Films with (010) faces compared by density of states near the Fermi level and mean nearest-neighbour distance

Listed are 16 films with (010) faces together with their density of states near the Fermi level and mean nearest-neighbour distance. The values were calculated in VASP 6.6.1 with PBEsol.

```
crystal         crystal structure                    film  DOS within 0.2 eV of the Fermi level (states/eV per atom)  mean nearest-neighbour distance (Å)
NaO2(010)                       –   8 Å, O at the surface                                                      1.163                                1.664
Ta2NbN3(010)                 Amm2                   5.9 Å                                                      0.567                                2.103
CoNi3Si2(010)              P2_1/m                   7.3 Å                                                      0.704                                2.278
Co3Te4S2(010)                   –   9 Å, S at the surface                                                      0.825                                2.366
CoNiCu(010)                  Imm2                   5.3 Å                                                      1.285                                2.434
TiTaSi4(010)                 Amm2                   7.1 Å                                                      0.465                                2.468
HfPtSi2(010)               Pmc2_1                   6.8 Å                                                      0.676                                2.502
Ta2AsP(010)                  Imm2                   5.1 Å                                                      0.937                                2.506
TaWSi2Ge2(010)               Amm2                   7.0 Å                                                      0.676                                2.576
RuWMo(010)                      –  9 Å, Ru at the surface                                                      1.155                                2.595
VMo3(010)                    Cmmm                   8.8 Å                                                      0.874                                2.598
ReSb4(010)                    P-1                  12.9 Å                                                      0.509                                2.623
AgAuPt2(010)                 C2/m                   8.4 Å                                                      0.804                                2.693
Pt2Mo(010)                   Immm                   9.8 Å                                                      0.864                                2.695
InAgBi(010)                  Imm2                   4.2 Å                                                      0.759                                2.938
PbBi(010)                  P2_1/m                   4.5 Å                                                      0.411                                3.129
```

The largest mean nearest-neighbour distance in the table belongs to PbBi(010) (3.129 Å), the smallest to NaO2(010) (1.664 Å). The mean nearest-neighbour distance does not appear to follow the density of states near the Fermi level in any systematic way for the crystals listed here.